## Calculated outward shift of the neighbours, maximum shift of a host atom and defect formation energy of point defects in crystals that contain zirconium

The outward shift of the neighbours, maximum shift of a host atom and defect formation energy of 16 point defects in crystals that contain zirconium were computed with PET-OMat-S. UPET 0.3.1 was used for all runs, and the table shows the results.

| crystal | crystal structure | defect | mean outward shift of neighbours (Å) | max. shift of a host atom (Å) | defect formation energy (eV) |
|---|---|---|---|---|---|
| Ba2ZrO4 | I4/mmm | Zr vacancy, cell of 34 atoms | 0.174 | 0.328 | 15.25 |
| ZrHfSi2O8 | I-4m2 | Zr-on-Si antisite (site 2 of 2), cell of 36 atoms | 0.245 | 0.271 | 1.37 |
| ZrSeO | P4/nmm | Zr vacancy, cell of 23 atoms | 0.210 | 0.240 | 7.53 |
| ZrHf2TeSe5 | – | Zr-on-Se antisite (site 4 of 5), sheet, cell of 27 atoms | 0.124 | 0.228 | 4.37 |
| ZrO2 | P4_2/nmc | Zr vacancy, cell of 23 atoms | 0.169 | 0.198 | 16.16 |
| ZrCr2N3 | I4/mmm | Zr vacancy, cell of 23 atoms | 0.065 | 0.191 | 3.78 |
| ZrTiH2 | Pmmm | Zr-on-Ti antisite, cell of 32 atoms | 0.107 | 0.108 | −0.10 |
| Zr2Ti3N5 | R-3m | Ti vacancy (site 1 of 2), cell of 39 atoms | 0.089 | 0.099 | 3.43 |
| Zr3W2Si3 | P6_3/mcm | W-on-Zr antisite, cell of 32 atoms | −0.025 | 0.096 | 1.75 |
| ZrTiNbN3 | Imm2 | N vacancy (site 1 of 3), cell of 29 atoms | 0.045 | 0.093 | 2.51 |
| Zr3NbC4 | R-3m | C vacancy (next to 3 Nb and 3 Zr), cell of 31 atoms | 0.073 | 0.092 | 0.93 |
| ZrNb3C4 | R-3m | Nb vacancy (site 2 of 2), cell of 31 atoms | 0.031 | 0.064 | 4.60 |
| Zr | hcp | Zr vacancy, cell of 35 atoms | 0.003 | 0.052 | 2.28 |
| ZrHf2TiSi8 | Pm | Ti-on-Hf antisite (site 2 of 2), cell of 24 atoms | −0.042 | 0.051 | 0.08 |
| ZrN | Cmcm | N vacancy, +2.25% biaxial strain in the (10-10) plane, cell of 31 atoms | 0.040 | 0.050 | −0.03 |
| Zr2HfCN2 | P3m1 | Hf-on-Zr antisite (next to 3 C and 3 N), cell of 24 atoms | −0.024 | 0.033 | −0.08 |

The maximum shift of a host atom and the outward shift of the neighbours tend to rise together. A larger maximum shift of a host atom usually comes with a larger outward shift of the neighbours. Compare the W-on-Zr antisite in Zr3W2Si3 with the N vacancy in ZrN. The maximum shift of a host atom is 0.096 Å for the W-on-Zr antisite in Zr3W2Si3 and 0.050 Å for the N vacancy in ZrN. The outward shift of the neighbours is −0.025 Å for the W-on-Zr antisite in Zr3W2Si3 and 0.040 Å for the N vacancy in ZrN, so it is smaller for the crystal with the larger maximum shift of a host atom. The 4 crystals that contain oxygen have a mean outward shift of the neighbours of 0.200 Å. The others have a mean of 0.041 Å. The Zr-on-Si antisite in ZrHfSi2O8 has the largest outward shift of the neighbours in the table, 0.245 Å. The Ti-on-Hf antisite in ZrHf2TiSi8 has the smallest, −0.042 Å.

All defects here are neutral. The energies refer to exchange of atoms with the pure elements.